**Linear thermal expansion coefficient at 300 K, Grüneisen parameter and density of crystals of space group F-43m**

We calculated the linear thermal expansion coefficient at 300 K, Grüneisen parameter and density of 13 crystals of space group F-43m with PET-OMAD-S, using UPET 0.3.1, and list them in the table.

```
crystal     linear thermal expansion at 300 K (×10⁻⁶/K)  Grüneisen parameter at 300 K  density (g/cm³)
TaNbW2                                             5.86                          1.66           16.134
TiTaRuW                                            7.16                          1.92           13.934
TiAlIrRu                                           7.14                          1.75           11.120
LiZnPtSn                                          16.46                          2.11           10.318
Li2InPt                                           16.37                          1.60            8.624
Li2InRh                                           14.52                          1.40            6.374
LiMgCdPd                                          19.09                          1.77            6.304
Li2InPd                                           18.88                          1.55            6.208
BaSrNbAlO6                                         9.08                          1.71            6.026
Li2AgSn                                           22.54                          1.58            5.871
Li2InAg                                           23.78                          1.57            5.761
Na2AgSn                                           35.83                          2.10            5.252
Li2AlAg                                           22.26                          1.45            4.082
```

The highest density belongs to TaNbW2 (16.134 g/cm³) and the lowest to Li2AlAg (4.082 g/cm³). Crystals with a larger linear thermal expansion coefficient at 300 K tend to have a lower density. LiZnPtSn and BaSrNbAlO6 provide a counterexample. The linear thermal expansion coefficient at 300 K of LiZnPtSn is larger (16.46 ×10⁻⁶/K against 9.08 ×10⁻⁶/K), but the density of LiZnPtSn is higher (10.318 g/cm³ against 6.026 g/cm³). Li2InAg and Li2AlAg also go against the tendency. With 23.78 ×10⁻⁶/K for Li2InAg and 22.26 ×10⁻⁶/K for Li2AlAg, Li2InAg has the larger linear thermal expansion coefficient at 300 K, and yet its density of 5.761 g/cm³ is higher than that of Li2AlAg at 4.082 g/cm³. A mean density of 5.242 g/cm³ belongs to the 4 crystals that contain silver, and one of 9.449 g/cm³ to all the others.